So far, 7 films that contain fluorine have been calculated with optB88-vdW in CP2K, and their ionisation energy, mean nearest-neighbour distance and band gap are listed in the table.

| crystal | crystal structure | film | ionisation energy (eV) | mean nearest-neighbour distance (Å) | band gap (eV) |
|---|---|---|---|---|---|
| NaBF4(100) | Cmcm | 3.4 Å | 9.44 | 1.56 | 7.62 |
| Li2ClF(11-20) | P3m1 | 10.7 Å | 7.44 | 1.97 | 5.44 |
| HfNF(100) | Pmn2_1 | 5.0 Å | 5.75 | 1.99 | 2.21 |
| SrCaF4(110) | – | 8 Å, Ca at the surface | 7.12 | 2.35 | 5.66 |
| SrF2(110) | – | 8 Å, Sr at the surface | 6.76 | 2.45 | 5.59 |
| SrPbF4(110) | – | 8 Å, Pb at the surface | 6.30 | 2.46 | 4.46 |
| BaSrF4(110) | – | 8 Å, Ba at the surface | 6.10 | 2.51 | 5.13 |

Ranked by ionisation energy, NaBF4(100) stands at the top with 9.44 eV and HfNF(100) at the bottom with 5.75 eV. As a rule, a larger band gap goes along with a higher ionisation energy in this table. Against this trend, SrCaF4(110) has a larger band gap than Li2ClF(11-20) (5.66 eV and 5.44 eV), but its ionisation energy of 7.12 eV is lower than the 7.44 eV of Li2ClF(11-20).